## Calculated density and minimum direct gap of crystals of space group P3m1

This table gives calculated values of density and minimum direct gap for 19 crystals of space group P3m1. The calculations were done with WC in GPAW 26.7.0. Bear in mind that the mean atomic mass needs no calculation of this kind, since it comes straight from the formula.

```
crystal	density (g/cm³)	minimum direct gap (eV)	mean atomic mass (u)
LuScO3	7.59	3.928	54
Mg6SeS5	2.30	2.631	32
Al2GaP3	2.92	2.017	36
Be3CdS4	3.36	1.966	33
MgZnO2	4.26	1.700	30
Mg3Zn3Se2S4	3.50	1.674	46
Zn4SeS3	4.55	1.541	55
CdZnS2	4.60	1.289	60
ZnCdSeS	5.10	1.094	72
MgCd2Te3	5.18	1.040	105
Al2GaAs3	4.20	1.038	58
Al2InAs3	4.44	0.775	66
Si3Ge	3.14	0.616	39
Al2GaSb3	4.68	0.518	81
SiSn	4.56	0.439	73
SrGaGeH	5.11	0.418	58
AlGaBAs3	4.64	0.196	55
AlIn2As3	5.07	0.155	80
AlIn2Sb3	5.29	0.149	104
```

The density ranges from 2.30 g/cm³ for Mg6SeS5 up to 7.59 g/cm³ for LuScO3. The mean atomic mass and the density tend to rise together in this table, although not without exception. Compared with LuScO3, SiSn has the higher mean atomic mass (73 u against 54 u), yet its density of 4.56 g/cm³ is lower than the 7.59 g/cm³ of LuScO3. SiSn has heavier atoms than LuScO3, yet it is the less dense of the two. Its atoms take up more room, at 26.7 Å³ compared with 11.7 Å³, and since density is mean atomic mass over volume per atom, that is enough to account for it. The same thing happens with Al2InAs3 and AlGaBAs3. Although Al2InAs3 has a higher mean atomic mass than AlGaBAs3 (66 u versus 55 u), its density is lower (4.44 g/cm³ versus 4.64 g/cm³). The volume per atom explains this result. For Al2InAs3 it is 24.6 Å³, and for AlGaBAs3 it is 19.8 Å³. As density is mean atomic mass divided by volume per atom, the roomier packing of Al2InAs3 makes it the less dense crystal, despite its heavier atoms. LuScO3 and Zn4SeS3 have nearly the same mean atomic mass (54 u and 55 u), but their density differs clearly: 7.59 g/cm³ against 4.55 g/cm³. For Al2GaP3 2.92 g/cm³, Al2GaAs3 4.20 g/cm³, Al2GaSb3 4.68 g/cm³, where a single element moves down its group, the density rises steadily from one crystal to the next.